Computed values of volume per atom, band gap, density and formation energy for crystals that contain phosphorus

For 12 crystals that contain phosphorus, the volume per atom, band gap, density and formation energy were obtained from BLYP+D3(BJ) calculations carried out with SIESTA, and the results are collected in the following table.

| crystal | structure | volume per atom (Å³) | band gap (eV) | density (g/cm³) | formation energy (eV/atom) |
|---|---|---|---|---|---|
| In6SbAs4P | Cm | 29.6 | 0.0 | 5.33 | -0.1871 |
| In3As2P | Cmc2_1 | 28.2 | 0.0 | 5.16 | -0.2232 |
| Ga7Sb4P3 | R3m | 25.5 | 0.0 | 4.97 | -0.1901 |
| Ag3PS4 | I-42m | 21.7 | 1.1 | 4.61 | -0.2625 |
| AlIn3SbP3 | Aem2 | 26.7 | 0.3 | 4.57 | -0.2791 |
| Ba2PI | R-3m | 39.8 | 1.6 | 4.52 | -1.9129 |
| AlGa3TlP5 | R3m | 21.9 | 0.4 | 4.51 | -0.3335 |
| Al2In6SbAsP6 | Cm | 26.0 | 0.5 | 4.50 | -0.3161 |
| AlIn3AsP3 | Aem2 | 25.2 | 0.9 | 4.44 | -0.3590 |
| Sr2PI | R-3m | 33.4 | 1.7 | 4.13 | -1.9268 |
| Mg2PI | R-3m | 22.9 | 0.9 | 3.75 | -1.1117 |
| Ca2PI | R-3m | 28.1 | 1.7 | 3.51 | -1.9052 |

As a rule, those crystals whose formation energy is higher have a band gap that is smaller. An exception is Ag3PS4 compared with AlGa3TlP5. Its formation energy is higher: -0.2625 eV/atom versus -0.3335 eV/atom. Its band gap is larger: 1.1 eV versus 0.4 eV.